Point defects in crystals that contain copper: defect formation energy and density of states near the Fermi level

Each row is one of 14 point defects in crystals that contain copper. The defect formation energy and density of states near the Fermi level come from calculations with LDA. The program was GPAW 26.7.0.

```
crystal    crystal structure                                                                        defect  defect formation energy (eV)  DOS within 0.4 eV of the Fermi level (states/eV per atom)
CuSn               NiAs type                                              O interstitial, cell of 33 atoms                          -0.8                                                        0.3
TaCo3CuW                 R3m                                            Cu-on-W antisite, cell of 24 atoms                           0.1                                                        1.2
CoNiCu                  P3m1                                           Cu-on-Co antisite, cell of 27 atoms                           0.1                                                        1.0
Ga2Cu                 P4/mmm                                           Cu-on-Ga antisite, cell of 24 atoms                           0.1                                                        0.3
CrCuSe2                  R3m                                                  Cr vacancy, cell of 27 atoms                           0.7                                                        0.3
Be3Cu                   C2/m                                    Be vacancy (site 2 of 3), cell of 23 atoms                           0.8                                                        0.2
MgCuO2              I4_1/amd                                                  Cu vacancy, cell of 31 atoms                           0.9                                                        0.4
Al2CoCu               P4/mmm                                           Cu-on-Al antisite, cell of 32 atoms                           0.9                                                        0.4
Cu4Pt                   R-3m                          Cu vacancy (next to 9 Cu and 3 Pt), cell of 34 atoms                           1.2                                                        0.3
TiCu                  P4/nmm  Ti-on-Cu antisite, −1.5% biaxial strain in the (001) plane, cell of 32 atoms                           1.7                                                        0.7
Cu2IN                  I-4m2                                                  Cu vacancy, cell of 35 atoms                           1.7                                                        0.6
Mg2Cu3Ag                R-3m                                                  Mg vacancy, cell of 23 atoms                           1.7                                                        0.3
CuSnO2                    Pm                                    Sn vacancy (site 2 of 3), cell of 23 atoms                           2.5                                                        0.3
Hf3Cu4Ge2              P-62m                                                  Hf vacancy, cell of 26 atoms                           3.0                                                        0.4
```

Sorting by defect formation energy does not sort by density of states near the Fermi level. In this set they seem unrelated. The highest defect formation energy belongs to the Hf vacancy in Hf3Cu4Ge2, with 3.0 eV. The lowest defect formation energy belongs to the O interstitial in CuSn, with -0.8 eV. These are neutral defects. The pure elements serve as the source and sink of atoms for their energies.